# The band gaps of crystals of space group P2_1/c

Below you will find 10 crystals of space group P2_1/c. Their band gaps were calculated with HSE06, and VASP was the program used. As a preparation step, all crystal structures were relaxed with r2SCAN. Strictly speaking, the mean atomic mass is not a result of these calculations but a value that follows from the formula.

<table>
<tr><th>crystal</th><th>mean atomic mass (u)</th><th>band gap (eV)</th></tr>
<tr><td>TaSN</td><td>75.7</td><td>0.6</td></tr>
<tr><td>LuScAl2Se6</td><td>74.8</td><td>1.4</td></tr>
<tr><td>CoAs2</td><td>69.6</td><td>0.3</td></tr>
<tr><td>HfSnO4</td><td>60.2</td><td>4.4</td></tr>
<tr><td>RhP2</td><td>55.0</td><td>0.0</td></tr>
<tr><td>ScTaO4</td><td>48.3</td><td>4.1</td></tr>
<tr><td>SnSiO4</td><td>35.1</td><td>4.1</td></tr>
<tr><td>Na2PdF4</td><td>32.6</td><td>3.4</td></tr>
<tr><td>Na3YF6</td><td>27.2</td><td>8.9</td></tr>
<tr><td>ScOF</td><td>26.7</td><td>6.4</td></tr>
</table>

A quick scan shows that the band gap ranges from 0.0 eV for RhP2 up to 8.9 eV for Na3YF6. Next, compare mean atomic mass and band gap. In this table, a higher mean atomic mass usually goes along with a smaller band gap.

Exceptions do occur, such as LuScAl2Se6 compared with RhP2. With 74.8 u against 55.0 u, LuScAl2Se6 has the higher mean atomic mass, but its band gap (1.4 eV) is larger than that of RhP2 (0.0 eV). Splitting the table into two groups helps. Those that contain fluorine, 3 crystals in all, average 6.2 eV in band gap, compared with 2.1 eV for the rest.